Computed density and band gap for a set of crystals that contain gallium

The density and band gap in this table belong to 8 crystals that contain gallium and result from calculations with r2SCAN+rVV10 in VASP 6.6.1.

| crystal | density (g/cm³) | band gap (eV) |
|---|---|---|
| GaS (R-3m) | 3.9 | 1.9 |
| LaGa6 (Pm-3m) | 4.8 | 0.0 |
| Ga2PN (P3m1) | 5.0 | 0.0 |
| GaBP2 (P-6m2) | 2.9 | 0.7 |
| GaAlP2 (P3m1) | 3.3 | 1.8 |
| AlGa2Sb3 (P3m1) | 5.1 | 0.7 |
| AlGa2P2N (Imm2) | 4.1 | 0.7 |
| GaIr (CsCl type) | 15.8 | 0.0 |

The band gap and the density mostly move in opposite directions: where the band gap is larger, the density is usually lower. GaS does not fit this tendency: its band gap is larger than that of GaBP2 (1.9 eV against 0.7 eV), yet its density is higher, 3.9 g/cm³ against 2.9 g/cm³.